# Computed linear thermal expansion coefficient at 300 K and Poisson's ratio across crystals that contain zinc

Here you will find 7 crystals that contain zinc together with their linear thermal expansion coefficient at 300 K and Poisson's ratio. Every value comes from a PET-OMAD-S calculation run in UPET 0.3.1.

```
crystal             linear thermal expansion at 300 K (×10⁻⁶/K)  Poisson's ratio
YZn5 (P6/mmm)                                             18.29           0.2612
NbZn3 (Cu3Au type)                                        14.00           0.2747
ZnCd3Te4 (P-43m)                                           9.08           0.3312
ZnSe (zinc blende)                                         7.00           0.3053
ZnCdSe2 (R3m)                                              6.05           0.3326
MgZnO2 (R3m)                                               4.72           0.3497
ZnCd3Se4 (P-43m)                                           3.93           0.3487
```

The Poisson's ratio mostly runs against the linear thermal expansion coefficient at 300 K: when the linear thermal expansion coefficient at 300 K is larger, the Poisson's ratio is usually lower. The trend does not hold for ZnCd3Te4 and ZnSe. ZnCd3Te4 has a larger linear thermal expansion coefficient at 300 K than ZnSe (9.08 ×10⁻⁶/K and 7.00 ×10⁻⁶/K). Its Poisson's ratio of 0.3312 is still higher than the 0.3053 of ZnSe.